**Results for point defects in crystals that contain zinc: distance to the site's neighbours and maximum gap near the Fermi level**

The table below lists the distance to the site's neighbours and maximum gap near the Fermi level of 9 point defects in crystals that contain zinc, calculated with PBEsol in the unnamed plane-wave code.

```
crystal         crystal structure                             defect  mean distance to neighbours (Å)  max. gap near the Fermi level (eV)
MgZnO2                     Pmn2_1         Al-doped, cell of 32 atoms                           1.8017                                1.78
Zn5Se2S3                    I-4m2         Al-doped, cell of 50 atoms                           2.2948                                1.51
ZnGa2S4                         –  Al-doped, sheet, cell of 28 atoms                           2.4205                                1.34
Zn3AlInO6                     R3m         Ga-doped, cell of 44 atoms                           1.8948                                1.25
Mg2Zn3CdO6                     Cm         Li-doped, cell of 36 atoms                           1.9733                                1.24
K4ZnP2                       R-3m         Eu-doped, cell of 28 atoms                           3.5513                                0.85
ZnCd3SeS3                    Ima2         Au-doped, cell of 32 atoms                           2.4780                                0.57
ZnTe                  zinc blende                           12.5% Cl                           2.6005                                0.49
Zn4Cd8Te4Se5S3                 P1                           12.5% Au                           2.6191                                0.26
```

Crystals with a larger distance to the site's neighbours tend to have a smaller maximum gap near the Fermi level, although the trend is not perfect. The trend does not hold everywhere. Compare Al-doped Zn5Se2S3 and Ga-doped Zn3AlInO6, with a distance to the site's neighbours of 2.2948 Å and 1.8948 Å respectively. Although Al-doped Zn5Se2S3 has the larger distance to the site's neighbours, its maximum gap near the Fermi level of 1.51 eV is larger than the 1.25 eV found for Ga-doped Zn3AlInO6. The largest distance to the site's neighbours here is that of Eu-doped K4ZnP2, 3.5513 Å, and the smallest is found for Al-doped MgZnO2, 1.8017 Å. For the 3 crystals that contain oxygen, the mean distance to the site's neighbours comes to 1.8899 Å. For all other crystals it is 2.6607 Å.